# Surface energy and mean nearest-neighbour distance for films that contain tellurium

The surface energy and mean nearest-neighbour distance of 10 films that contain tellurium were calculated with SevenNet-l3i5 in SevenNet and are listed below.

| crystal | crystal structure | film | surface energy (J/m²) | mean nearest-neighbour distance (Å) |
|---|---|---|---|---|
| RuSbTe(001) | P2_1/c | 9.1 Å | 0.69 | 2.5750 |
| FeTe2(001) | Pnnm | 9.7 Å | 0.63 | 2.4639 |
| PbTe(110) | rock salt | 6.8 Å | 0.44 | 3.2107 |
| Bi2TeO2(101) | I4/mmm | 7.6 Å | 0.31 | 2.4086 |
| Zn2Cd2Te3Se(11-20) | R3m | 6.7 Å | 0.23 | 2.6377 |
| MgZn2CdTe4(010) | Cm | 11.2 Å | 0.22 | 2.6886 |
| Zn4Te2SeS(010) | Cm | 4.2 Å | 0.19 | 2.3950 |
| Ge5Te3SeS(010) | Cm | 4.1 Å | 0.17 | 2.6024 |
| Ag2Te(010) | P2_1/c | 4.5 Å | 0.17 | 2.7574 |
| Hg3TeSeS(11-20) | P3m1 | 8.9 Å | 0.06 | 2.6041 |

The mean nearest-neighbour distance does not follow the surface energy in any clear way. Mean nearest-neighbour distance: maximum 3.2107 Å (PbTe(110)), minimum 2.3950 Å (Zn4Te2SeS(010)).